**Computed band gaps of crystals that contain zirconium**

The data cover 10 crystals that contain zirconium. Their band gaps were computed in CP2K at the PBEsol level. The crystal structures had been relaxed with PBE+D3(BJ) before these calculations. Unlike the other columns, the mean atomic mass is fixed by the formula.

```
crystal      structure  band gap (eV)  mean atomic mass (u)
ZrCl4             P2/c          3.513                 46.60
ZrHfN2Cl2          R3m          1.858                 61.44
Zr2Hf2SnS10      P-3m1          0.711                 65.25
ZrHfS4           P-3m1          0.642                 66.33
ZrPtS4            P2/m          0.521                 69.09
Zr2TiTaSe8        C2/m          0.000                 86.92
ZrHfTe2S2           Pm          0.000                 98.17
ZrW3Se8           Pmm2          0.000                106.21
ZrHfTe2Se2          Pm          0.000                113.81
ZrPtTe2Se2          Pm          0.000                116.57
```

For the 4 crystals that contain selenium, the band gap averages 0.000 eV. For all others it averages 1.208 eV. The band gap and the mean atomic mass tend to move in opposite directions. Where the band gap is larger, the mean atomic mass is mostly lower.

Measured band gaps are usually larger than those calculated with PBEsol. These calculations do not tell whether each crystal can be made. A few of them have only been described on paper.